### Table of crystals of three elements with net spin moment per atom and density of states near the Fermi level

Below are 6 crystals of three elements with their net spin moment per atom and density of states near the Fermi level. All values are calculated: RPBE, run in PySCF. Structural relaxation was done separately, with PBEsol.

```
crystal,structure,net moment per atom (μB),DOS within 0.2 eV of the Fermi level (states/eV per atom)
DyNiSb,half-Heusler,1.70,4.56
Pr3InN,Pm-3m,1.47,4.03
CrCoBr4,Cmmm,0.63,0.78
VMoN2,P4/mmm,0.16,0.76
BiFeO3,R3c,0.72,0.55
TiAlCo2,P4/mmm,0.24,0.43
```

A higher density of states near the Fermi level tends to go with a larger net spin moment per atom, though not in every case. One exception: CrCoBr4 has a higher density of states near the Fermi level than BiFeO3, 0.78 states/eV per atom against 0.55 states/eV per atom, but its net spin moment per atom is smaller, 0.63 μB against 0.72 μB. Of all entries, DyNiSb has the largest net spin moment per atom (1.70 μB) and VMoN2 the smallest (0.16 μB).